For 7 crystals of four elements, unnamed-code calculations at the r2SCAN level give the maximum atomic spin moments shown below. Before these calculations, each structure was relaxed with LDA. Mean atomic mass comes from the formula, not from the calculations.

| crystal | mean atomic mass (u) | max. spin moment of an atom (μB) |
|---|---|---|
| La2Mn3AuSi4 (P-4m2) | 75.2 | 3.497 |
| Fe3NiPdPt (P3m1) | 88.0 | 3.079 |
| LaMnCoGe (R3m) | 81.4 | 2.860 |
| Ba2SrCo3O6 (C2) | 52.9 | 2.301 |
| TiNb2VO8 (Cm) | 34.4 | 1.385 |
| BaSrRu2O6 (Imm2) | 52.3 | 1.083 |
| RbVNiO6 (Imma) | 32.3 | 0.557 |

The largest maximum atomic spin moment belongs to La2Mn3AuSi4 (3.497 μB), the smallest to RbVNiO6 (0.557 μB). By and large, the crystals with the higher mean atomic mass are also those with the larger maximum atomic spin moment.

Compare Fe3NiPdPt with La2Mn3AuSi4. With 88.0 u, Fe3NiPdPt has the higher mean atomic mass (against 75.2 u), yet its maximum atomic spin moment of 3.079 μB is smaller than the 3.497 μB of La2Mn3AuSi4. With almost equal mean atomic masses, 52.9 u and 52.3 u, Ba2SrCo3O6 and BaSrRu2O6 still differ clearly in maximum atomic spin moment: 2.301 μB against 1.083 μB. The 4 crystals that contain oxygen have a mean maximum atomic spin moment of 1.332 μB. The others average 3.145 μB.